For 11 crystals that contain titanium, the minimum direct gaps were calculated with PBE0. The calculations were run in VASP 6.6.1, and the results are collected in the table. All structures had been relaxed beforehand, with r2SCAN. Unlike the other columns, the mean atomic mass follows directly from the formula.

| crystal | structure | mean atomic mass (u) | minimum direct gap (eV) |
|---|---|---|---|
| Ba3HfTiO7 | I4mm | 62.53 | 4.114 |
| TiSiC2 | P3m1 | 24.99 | 2.319 |
| Ba2TiSnO6 | Amm2 | 53.72 | 4.895 |
| BaSrHfTiO6 | Pmmm | 54.73 | 4.664 |
| BaSrZrTiO6 | Pmmm | 46.00 | 4.604 |
| Sr3HfTiO7 | I4mm | 50.10 | 4.395 |
| PbTiO3 | Amm2 | 60.61 | 4.311 |
| Sr2HfTiO6 | Pmm2 | 49.76 | 4.900 |
| MgTiO3 | P4mm | 24.03 | 5.677 |
| BaSrHfTiO6 | Cm | 54.73 | 4.750 |
| Ba2HfTiO6 | Amm2 | 59.70 | 5.269 |

For MgTiO3, a minimum direct gap of 5.677 eV is calculated, which is the largest in the table. The smallest minimum direct gap is that of TiSiC2, 2.319 eV. The minimum direct gap cannot be told from the mean atomic mass here, since no clear relation between the two is found.